# Computed work function and surface energy for films that contain nickel

This table collects r2SCAN results for the work function and surface energy of 10 films that contain nickel. I performed the calculations with VASP 6.6.1.

```json
[
  {"crystal": "NiS(11-20)", "crystal structure": "R3m", "film": "9.4 Å", "work function (eV)": 5.5, "surface energy (J/m²)": 0.68},
  {"crystal": "NiBi(11-20)", "crystal structure": "NiAs type", "film": "10.3 Å", "work function (eV)": 4.3, "surface energy (J/m²)": 0.83},
  {"crystal": "GaNiPdAs(010)", "crystal structure": "Pmn2_1", "film": "5.6 Å", "work function (eV)": 5.1, "surface energy (J/m²)": 1.24},
  {"crystal": "ThNi2P2(100)", "crystal structure": "P4/nmm", "film": "6.1 Å", "work function (eV)": 4.0, "surface energy (J/m²)": 1.29},
  {"crystal": "Ni3Sn(10-10)", "crystal structure": "P6_3/mmc", "film": "4.5 Å", "work function (eV)": 4.6, "surface energy (J/m²)": 1.44},
  {"crystal": "NiPdGe2(010)", "crystal structure": "Pmc2_1", "film": "18.0 Å", "work function (eV)": 4.3, "surface energy (J/m²)": 1.56},
  {"crystal": "CoNi2Si6(100)", "crystal structure": "Immm", "film": "3.8 Å", "work function (eV)": 4.7, "surface energy (J/m²)": 1.58},
  {"crystal": "NiPt3Si4(010)", "crystal structure": "P2_1/m", "film": "5.3 Å", "work function (eV)": 4.8, "surface energy (J/m²)": 1.63},
  {"crystal": "NiH(110)", "crystal structure": "rock salt", "film": "3.9 Å", "work function (eV)": 4.4, "surface energy (J/m²)": 1.90},
  {"crystal": "NiRuSi2(010)", "crystal structure": "Pmn2_1", "film": "16.4 Å", "work function (eV)": 4.6, "surface energy (J/m²)": 2.93}
]
```

In these data, knowing the surface energy of a crystal says little about its work function. I find a mean surface energy of 2.05 J/m² for the 3 crystals that contain silicon, and of 1.28 J/m² for all others. Of all entries, NiRuSi2(010) has the highest surface energy (2.93 J/m²) and NiS(11-20) the lowest (0.68 J/m²).